The table below lists the density, formation energy, band gap and mean nearest-neighbour distance of 10 crystals that contain yttrium. All values were calculated with r2SCAN in VASP.

```
crystal           density (g/cm³)  formation energy (eV/atom)  band gap (eV)  mean nearest-neighbour distance (Å)
YTaSe4 (C2/c)                6.49                     −1.3030           0.34                                 2.56
La3YO6 (Pm)                  6.37                     −3.7723           4.22                                 2.35
YHg (rock salt)              8.40                     −0.3739           0.00                                 3.06
LaYO3 (P-6m2)                4.44                     −3.5741           2.24                                 2.34
Y2MgAg2Sn (P3m1)             6.18                     −0.4007           0.00                                 2.88
YMg2SbC (P4/mmm)             4.60                     −0.5552           0.00                                 2.46
YSc2In2N5 (C2/m)             6.31                     −1.2430           1.82                                 2.28
LuYP4C4 (P4/m)               4.66                      0.2652           0.00                                 1.92
Y4P2S3 (P-6m2)               3.81                     −1.8605           0.00                                 2.72
YPbPS (P4/mmm)               6.08                     −1.2387           0.00                                 2.90
```

Crystals with a larger band gap mostly have a lower formation energy, though this is a tendency and not a strict rule. YSc2In2N5 and Y4P2S3 go against this trend. YSc2In2N5 has the larger band gap of the two (1.82 eV against 0.00 eV), yet its formation energy (−1.2430 eV/atom) is higher than that of Y4P2S3 (−1.8605 eV/atom).